# Table: minimum direct gaps for crystals of space group F-43m

Runs with HSE06@PBE in GPAW 26.7.0 give the minimum direct gaps of 7 crystals of space group F-43m shown below. A prior relaxation with PBEsol supplies the structures used here. Mean atomic masses come from the chemical formulas, not from the calculations.

```
crystal,minimum direct gap (eV),mean atomic mass (u)
KBaNbSnO6,5.2,48.40
Mg4SiPbO8,3.4,32.89
ZnGa4CdO8,3.6,41.76
ZnIn4CdO8,2.7,54.65
ZnAl4CdO8,4.9,29.55
NaInGeF6,5.1,36.05
SrSeO4,4.8,38.43
```

No clear trend links mean atomic mass to minimum direct gap in this table.